## Fermi velocity and formation energy of crystals of space group R-3m

We calculated the Fermi velocity and formation energy of 10 crystals of space group R-3m with PBEsol, using Quantum ESPRESSO 7.5. The table collects the results.

<table>
<tr><th>crystal</th><th>mean Fermi velocity (×10⁵ m/s)</th><th>formation energy (eV/atom)</th></tr>
<tr><td>NiAg</td><td>3.079</td><td>0.28</td></tr>
<tr><td>RuMoN2</td><td>4.871</td><td>0.15</td></tr>
<tr><td>TiCdBi2</td><td>4.913</td><td>0.06</td></tr>
<tr><td>InAg2</td><td>11.479</td><td>0.02</td></tr>
<tr><td>NaPb</td><td>7.797</td><td>−0.08</td></tr>
<tr><td>WMoN2</td><td>5.058</td><td>−0.10</td></tr>
<tr><td>Zn2PI</td><td>5.691</td><td>−0.19</td></tr>
<tr><td>TlAgO2</td><td>2.326</td><td>−0.48</td></tr>
<tr><td>LaPd2Si</td><td>5.649</td><td>−0.84</td></tr>
<tr><td>Ti2N</td><td>3.100</td><td>−1.42</td></tr>
</table>

The Fermi velocity and the formation energy vary here without any clear connection. The formation energy ranges from −1.42 eV/atom for Ti2N up to 0.28 eV/atom for NiAg.